This table contains calculated values of the density of states near the Fermi level and defect formation energy for 8 point defects in crystals that contain niobium. The calculations were made with r2SCAN in VASP 6.6.1.

| crystal | crystal structure | defect | DOS within 0.4 eV of the Fermi level (states/eV per atom) | defect formation energy (eV) |
|---|---|---|---|---|
| Nb5Ge3B | P6_3/mcm | Nb vacancy (17-fold site), cell of 35 atoms | 0.44 | 2.78 |
| Nb2AsP | Imm2 | As-on-Nb antisite (next to 2 As and 4 P), cell of 36 atoms | 0.36 | 4.10 |
| TiNbSi4 | Amm2 | Nb-on-Ti antisite, cell of 30 atoms | 0.38 | 0.54 |
| TiTaNb2C4 | P2/m | Nb vacancy (site 1 of 2), cell of 31 atoms | 0.26 | 5.13 |
| TaNbCo6 | P-6m2 | H interstitial, cell of 25 atoms | 0.84 | -0.15 |
| Nb3Bi | Pm-3n | Nb vacancy, cell of 31 atoms | 0.64 | 2.05 |
| TiNbAl6 | C2/m | Al vacancy (next to 8 Al, 2 Nb and 2 Ti), cell of 23 atoms | 0.45 | 2.58 |
| Ta2Nb2CN3 | P3m1 | Ta vacancy (next to 6 N), cell of 31 atoms | 0.31 | 3.70 |

The defect formation energy ranges from -0.15 eV for the H interstitial in TaNbCo6 to 5.13 eV for the Nb vacancy in TiTaNb2C4. A tendency is seen for the defect formation energy to be lower in crystals whose density of states near the Fermi level is higher. An exception is the Al vacancy in TiNbAl6: its density of states near the Fermi level is higher than that of the Nb-on-Ti antisite in TiNbSi4 (0.45 states/eV per atom against 0.38 states/eV per atom), yet its defect formation energy is higher (2.58 eV against 0.54 eV). Defect energies are given for neutral defects, with atoms exchanged with the pure elements.